The table below listed the work function and density of states near the Fermi level of 13 films that contain lanthanum, all calculated with PBEsol in SIESTA. The structures used here had first been relaxed with a different method, r2SCAN.

| crystal | crystal structure | film | work function (eV) | DOS within 0.2 eV of the Fermi level (states/eV per atom) |
|---|---|---|---|---|
| LaSi(001) | Pnma | 9.0 Å | 2.544 | 0.9 |
| LaInPt(10-10) | P-62m | 6.6 Å | 2.299 | 0.8 |
| LaNi2As2(101) | I4/mmm | 11.4 Å | 4.413 | 0.7 |
| LaAu2(10-11) | P6/mmm | 8.1 Å | 2.982 | 0.7 |
| La2CoCuO6(11-20) | R-3 | 8.2 Å | 5.190 | 0.6 |
| LaBC(100) | I4mm | 6.0 Å | 3.261 | 0.6 |
| LaPd2Sb2(100) | P4/nmm | 9.3 Å | 4.038 | 0.6 |
| KLaNb2O6(100) | I-42m | 5.6 Å | 2.713 | 0.5 |
| LaTiO3(100) | Pnma | 11.2 Å | 2.398 | 0.4 |
| LaCuAuGe2(100) | I-4m2 | 10.7 Å | 3.805 | 0.4 |
| LaPt2Si2(110) | P4/nmm | 8.5 Å | 3.817 | 0.3 |
| LaC2(110) | I4/mmm | 5.5 Å | 2.157 | 0.3 |
| LaBi(001) | rock salt | 19.7 Å | 3.563 | 0.1 |

Knowing the density of states near the Fermi level of a crystal in this set did not tell us much about its work function.